MACE-MPA-0 calculations in MACE give the maximum shift of a host atom, outward shift of the neighbours and defect formation energy of the 16 point defects in crystals that contain silicon listed here.

```
crystal     crystal structure                                                defect  max. shift of a host atom (Å)  mean outward shift of neighbours (Å)  defect formation energy (eV)
Si2Ge3SnN8               Imm2                   Sn-on-Si antisite, cell of 28 atoms                            0.2                                   0.2                         3.115
SiGeO4                 P2_1/c                   Ge-on-Si antisite, cell of 36 atoms                            0.1                                   0.1                         3.090
Co3NiSi8                 Cmmm  Si vacancy (next to 3 Co and 1 Ni), cell of 23 atoms                            0.1                                   0.0                         1.902
MoSi2                  I4/mmm                          Si vacancy, cell of 26 atoms                            0.1                                   0.0                         1.424
ThLaPt4Si4               Cmmm            Si vacancy (site 2 of 2), cell of 29 atoms                            0.1                                   0.0                         1.946
CdSiN2                    R3m             N vacancy (4-fold site), cell of 27 atoms                            0.2                                   0.0                        −0.533
La2FeRuSi2              P-4m2                   Fe-on-La antisite, cell of 24 atoms                            0.1                                   0.0                         2.362
SiGe5N8                    Pm            Ge vacancy (site 4 of 5), cell of 41 atoms                            0.2                                   0.0                         8.389
SiC                  wurtzite                           C vacancy, cell of 35 atoms                            0.1                                  −0.1                         3.327
ZrSi3Ge2N8                 Pm             N vacancy (site 1 of 8), cell of 41 atoms                            0.3                                  −0.1                         3.025
YTaSi2O8                I-4m2             O vacancy (site 1 of 2), cell of 35 atoms                            0.2                                  −0.1                         5.691
ZrTiSi2                Pmc2_1                          Zr vacancy, cell of 31 atoms                            0.2                                  −0.1                         3.508
Si15Ge                     Cm           Si vacancy (site 3 of 15), cell of 47 atoms                            0.3                                  −0.1                         2.559
TaSiC2                   P3m1     Si-on-Ta antisite (site 3 of 3), cell of 36 atoms                            0.4                                  −0.2                         0.479
Si5Ge3                     Cm            Si vacancy (site 5 of 5), cell of 31 atoms                            0.3                                  −0.2                         2.410
Si3Sn                   P-4m2  Si vacancy (next to 2 Si and 2 Sn), cell of 31 atoms                            0.5                                  −0.2                         1.365
```

The defect formation energy is highest for the Ge vacancy in SiGe5N8 and lowest for the N vacancy in CdSiN2, at 8.389 eV and −0.533 eV. No clear link between defect formation energy and maximum shift of a host atom appears in these data.

Only neutral defects are considered, and atoms added or removed are exchanged with the pure elements.